Results for crystals that contain cadmium: calculated refractive index at 193 nm and volume per atom

The table below lists the refractive index at 193 nm and volume per atom of 10 crystals that contain cadmium, calculated with PBEsol in VASP 6.6.1.

| crystal | refractive index at 193 nm | volume per atom (Å³) |
|---|---|---|
| ZnCdW2Se8 (P2) | 1.9 | 21.76 |
| GaCd2AgO4 (Ama2) | 1.9 | 14.82 |
| Zn3Cd2TeS4 (R3m) | 1.9 | 22.92 |
| CdCu2SiTe4 (I-4) | 1.5 | 27.43 |
| CdCu2SiTe4 (Aem2) | 1.4 | 27.40 |
| Cd3Te2Se (I4/mmm) | 1.3 | 25.65 |
| Cd3HgS4 (Pm-3m) | 1.3 | 19.92 |
| CdGeP2 (P-4m2) | 1.3 | 22.23 |
| CdSiP2 (P-4m2) | 1.2 | 20.99 |
| Mg7CdSi4 (P-43m) | 0.3 | 21.03 |

For the crystals listed, volume per atom and refractive index at 193 nm appear to be unrelated, at least in any clear way. A comparison of CdSiP2 and Mg7CdSi4 shows that a nearly equal volume per atom (20.99 Å³, 21.03 Å³) can go with a clearly different refractive index at 193 nm (1.2, 0.3).